## Table of mean nearest-neighbour distance, elastic constant C12 and elastic constant C11: crystals that contain germanium

This table holds calculated mean nearest-neighbour distance, elastic constant C12 and elastic constant C11 for 9 crystals that contain germanium. The method was PET-OMat-S, and the program was UPET.

| crystal | mean nearest-neighbour distance (Å) | C12 (GPa) | C11 (GPa) |
|---|---|---|---|
| MgGeO3 (R-3) | 1.92 | 125 | 332 |
| ZnGeN2 (I-42d) | 1.93 | 112 | 239 |
| Si4GeSn (P3m1) | 2.41 | 37 | 133 |
| TiSi3Ge4 (P-43m) | 2.46 | 51 | 88 |
| Ni2RuGe6 (P-3m1) | 2.49 | 102 | 143 |
| VW2Si3Ge3 (I4mm) | 2.61 | 131 | 297 |
| HfAgGe (I4/mmm) | 2.72 | 118 | 180 |
| Ge2SeS (R-3m) | 2.76 | 29 | 102 |
| Zr6GeBi2 (P-62m) | 2.88 | 77 | 168 |

At the ends of the elastic constant C12 range stand Ge2SeS, with 29 GPa, and VW2Si3Ge3, with 131 GPa. A higher elastic constant C11 tends to go with a higher elastic constant C12, though not without exceptions. MgGeO3 and VW2Si3Ge3 go against this tendency. The elastic constant C11 of MgGeO3 is 332 GPa and that of VW2Si3Ge3 is 297 GPa, but the elastic constant C12 of MgGeO3, 125 GPa, is lower than that of VW2Si3Ge3, 131 GPa.